### Density of states near the Fermi level and work function for a set of films that contain germanium

Below are calculated density of states near the Fermi level and work function for 10 films that contain germanium. The calculations used RPBE and ran in SIESTA 5.4.2. The atom positions and cell shapes come from an earlier relaxation with PBE.

```
crystal	crystal structure	film	DOS within 0.2 eV of the Fermi level (states/eV per atom)	work function (eV)
Pd2Pt6Si3Ge(100)	–	8 Å, Pd at the surface	0.599	4.8
Pt2SiGe(010)	P2_1/m	7.4 Å	0.384	4.5
CoGe(110)	C2/m	10.7 Å	0.795	4.4
NiPdGe(100)	P4/nmm	3.6 Å	0.522	4.4
NiPtGe2(010)	Pmn2_1	16.7 Å	0.414	4.4
CoNiSiGe(010)	P2_1/m	9.7 Å	0.495	4.3
Al2Pd3Ge(001)	–	7 Å, Ge at the surface	0.320	4.2
Ni2SiGe(010)	P2_1/m	5.1 Å	0.547	4.2
HfTiSi2Ge2(100)	C2	6.6 Å	0.588	3.9
ScTaGe4(110)	F222	8.9 Å	0.532	3.5
```

Does the work function follow the density of states near the Fermi level here? Not in any clear way. NiPdGe(100) and ScTaGe4(110) have nearly the same density of states near the Fermi level, 0.522 states/eV per atom and 0.532 states/eV per atom. Their work function differs clearly, though: 4.4 eV against 3.5 eV.